Density of states near the Fermi level, density and formation energy of crystals of two elements

Calculated density of states near the Fermi level, density and formation energy are tabulated for 9 crystals of two elements. Calculations were done with RPBE in SIESTA 5.4.2.

```
crystal    structure  DOS within 0.2 eV of the Fermi level (states/eV per atom)  density (g/cm³)  formation energy (eV/atom)
Al3W          I4/mmm                                                      0.676              7.2                      −0.101
Hf2P           P-62m                                                      0.734             11.7                      −0.880
ScSi            Cmcm                                                      0.534              3.3                      −0.829
HfMo2    cubic Laves                                                      0.537             11.1                      −0.165
Co3Ir           Cmmm                                                      1.306             12.5                       0.033
NbN          WC type                                                      0.110              8.0                      −1.190
NbAl2         P6/mmm                                                      0.632              4.9                      −0.233
HfC        rock salt                                                      0.138             12.4                      −1.000
FeCo       CsCl type                                                      0.608              8.0                      −0.109
```

A tendency is seen: as the density of states near the Fermi level rises, the formation energy mostly rises with it. Compare Hf2P (density of states near the Fermi level 0.734 states/eV per atom, formation energy −0.880 eV/atom) with HfMo2 (density of states near the Fermi level 0.537 states/eV per atom, formation energy −0.165 eV/atom). Hf2P has the higher density of states near the Fermi level, yet the lower formation energy.

The density of states near the Fermi level of ScSi (0.534 states/eV per atom) is close to that of HfMo2 (0.537 states/eV per atom). Their formation energy, however, is −0.829 eV/atom and −0.165 eV/atom respectively. The formation energy ranges from −1.190 eV/atom for NbN to 0.033 eV/atom for Co3Ir.